Below are the electron affinity, minimum direct gap and ionisation energy of 10 films with (100) faces. Every value was computed with revTPSS using VASP 6.6.1. The crystal structures were relaxed beforehand with PBEsol.

| crystal | crystal structure | film | electron affinity (eV) | minimum direct gap (eV) | ionisation energy (eV) |
|---|---|---|---|---|---|
| TaNbO5(100) | Pmn2_1 | 7.7 Å | 3.946 | 3.0 | 6.5 |
| BaZnSO(100) | Cmcm | 7.8 Å | 2.302 | 2.2 | 4.5 |
| SiO2(100) | P2_1 | 13.1 Å | 4.542 | 2.0 | 6.5 |
| LaCuSeO(100) | P4/nmm | 8.0 Å | 2.107 | 1.6 | 3.6 |
| GePbSeS(100) | Pmn2_1 | 4.1 Å | 3.537 | 1.5 | 4.8 |
| In2TeS(100) | Pmn2_1 | 8.4 Å | 4.330 | 1.3 | 5.3 |
| GaIn4As4P(100) | I-4m2 | 8.4 Å | 3.915 | 1.0 | 4.9 |
| GaIn2As3(100) | I-4m2 | 8.4 Å | 3.900 | 1.0 | 4.9 |
| Hf3Sn2O10(100) | – | 9 Å, Sn at the surface | 4.854 | 0.9 | 5.5 |
| AlGa2SbAs2(100) | Imm2 | 8.3 Å | 4.083 | 0.8 | 4.8 |

The electron affinity of TaNbO5(100) and of GaIn2As3(100) is nearly identical, at 3.946 eV and 3.900 eV, yet the ionisation energy is 6.5 eV for TaNbO5(100) and 4.9 eV for GaIn2As3(100). A larger electron affinity tends to go with a higher ionisation energy, although not in every case. One exception is In2TeS(100) against TaNbO5(100): In2TeS(100) has the larger electron affinity (4.330 eV against 3.946 eV), yet its ionisation energy is lower, at 5.3 eV compared with 6.5 eV.